**Results for crystals that contain bismuth: mean nearest-neighbour distance and density**

For this report I calculated the mean nearest-neighbour distance and density of 12 crystals that contain bismuth with PBE, using VASP, and the results are collected in the table. Unlike the other columns, the mean atomic mass comes from the formula and not from the calculations.

| crystal | structure | mean atomic mass (u) | mean nearest-neighbour distance (Å) | density (g/cm³) |
|---|---|---|---|---|
| Cs6BiSb | P4/mmm | 141.03 | 4.08 | 4.46 |
| BiSb | P2_1/m | 165.37 | 2.99 | 7.89 |
| AlIn3Bi2Sb2 | Fmm2 | 129.12 | 2.96 | 7.23 |
| FeBi | Cmcm | 132.41 | 2.76 | 10.65 |
| SrCrCdBiSe6 | F-43m | 93.48 | 2.72 | 5.46 |
| BiHS | P4/nmm | 80.68 | 2.60 | 7.81 |
| Mg3BiAs2P | P-6m2 | 66.10 | 2.59 | 3.64 |
| CaBi2O4 | spinel | 74.58 | 2.34 | 6.91 |
| InBBiAs | R3m | 102.38 | 2.32 | 6.68 |
| AgBiO2 | Pmc2_1 | 87.21 | 2.27 | 8.61 |
| InBiO3 | Pnma | 74.36 | 2.21 | 8.68 |
| BiVO4 | I4_1/amd | 53.99 | 1.84 | 6.07 |

As far as this table shows, the mean atomic mass does not follow the density in any obvious way. I found the highest density for FeBi, at 10.65 g/cm³, while the lowest belongs to Mg3BiAs2P, at 3.64 g/cm³.